### Computed mean nearest-neighbour distance and band gap for crystals that contain oxygen

The mean nearest-neighbour distance and band gap shown here for 8 crystals that contain oxygen come from revPBE calculations run in SIESTA 5.4.2. The mean atomic mass is taken from the formula rather than from the calculations.

| crystal | structure | mean atomic mass (u) | mean nearest-neighbour distance (Å) | band gap (eV) |
|---|---|---|---|---|
| Na2O | Pn-3m | 20.66 | 2.209 | 0.69 |
| MgZnSi2O6 | Cm | 24.18 | 1.788 | 3.10 |
| Mg4ZnO5 | I4/m | 24.26 | 2.146 | 3.07 |
| ScInCu2O4 | P2/m | 43.86 | 1.951 | 1.17 |
| Ba2TiNbO6 | P4/mmm | 51.14 | 2.209 | 0.00 |
| Ru3WO8 | Cmmm | 51.25 | 1.957 | 0.00 |
| ZnCd5O6 | C2/m | 60.29 | 2.316 | 0.00 |
| BiFeO3 | Pnma | 62.56 | 2.110 | 0.00 |

For the 3 crystals that contain zinc, the mean band gap comes to 2.06 eV. The remaining crystals average 0.37 eV. In most cases, the crystals with a higher mean atomic mass show a smaller band gap. Mg4ZnO5 doesn't follow this tendency: its mean atomic mass is higher than that of Na2O (24.26 u against 20.66 u), yet its band gap is larger (3.07 eV against 0.69 eV).